Point defects in crystals that contain ruthenium: outward shift of the neighbours and density of states near the Fermi level

This entry collects outward shift of the neighbours and density of states near the Fermi level of 11 point defects in crystals that contain ruthenium. We calculated everything with r2SCAN, using VASP.

| crystal | crystal structure | defect | mean outward shift of neighbours (Å) | DOS within 0.4 eV of the Fermi level (states/eV per atom) |
|---|---|---|---|---|
| AlRuW | P3m1 | W-on-Ru antisite, cell of 27 atoms | 0.02 | 0.58 |
| Sr2ZrRuO6 | I4/m | O vacancy (6-fold site), cell of 29 atoms | −0.07 | 0.24 |
| AlRu | CsCl type | Al-on-Ru antisite, cell of 32 atoms | 0.11 | 0.59 |
| LaAl2Ru2B | P4/mmm | Ru-on-Al antisite, cell of 24 atoms | −0.01 | 0.50 |
| NiRu | R-3m | Ni-on-Ru antisite, cell of 32 atoms | −0.02 | 1.36 |
| Ru3Sb | Cu3Au type | Ru-on-Sb antisite, cell of 32 atoms | −0.09 | 1.32 |
| NbAlRu2 | Heusler | Ru-on-Al antisite, cell of 32 atoms | 0.04 | 0.29 |
| Ru | hcp | Ru vacancy, cell of 35 atoms | 0.00 | 0.83 |
| PtRu | WC type | Ru-on-Pt antisite, cell of 36 atoms | −0.03 | 1.31 |
| ZrRuP | P-62m | P vacancy (next to 6 Ru and 3 Zr), cell of 26 atoms | −0.04 | 0.42 |
| Al3Ru2 | I4/mmm | Al-on-Ru antisite, cell of 25 atoms | 0.04 | 0.29 |

The outward shift of the neighbours of the Al-on-Ru antisite in AlRu is largest in the table at 0.11 Å, while that of the Ru-on-Sb antisite in Ru3Sb is smallest at −0.09 Å. Sorting by density of states near the Fermi level leaves the outward shift of the neighbours column without any clear trend.